For 11 crystals of space group C2/m that contain molybdenum, the Young's modulus and bulk modulus were calculated with MACE-MPA-0 using MACE, and the results are collected in the table.

```
crystal	Young's modulus (GPa)	bulk modulus (GPa)
ZrTi2MoGe4	119.49	116
ZrTi2MoSi4	150.57	140
MoP2	225.88	167
TiTaMo2	184.81	214
CoWMo2	197.73	246
Ti4CrMoN6	302.28	253
VPt4Mo	316.40	268
ZrTi2MoC4	442.90	278
W2MoSi6	474.25	289
NbW2Mo2	318.11	313
WMoN2	570.97	445
```

The Young's modulus ranged from 119.49 GPa for ZrTi2MoGe4 to 570.97 GPa for WMoN2, so these two crystals had the lowest and the highest Young's modulus in the set. A higher bulk modulus tended to go with a higher Young's modulus in this set.

The tendency did not hold for TiTaMo2 and MoP2. Although the bulk modulus of TiTaMo2 was higher (214 GPa, compared with 167 GPa), its Young's modulus came out lower (184.81 GPa, compared with 225.88 GPa). We compared the 4 crystals that contain tungsten with the rest: their mean Young's modulus was 390.26 GPa, compared with 248.90 GPa for the others.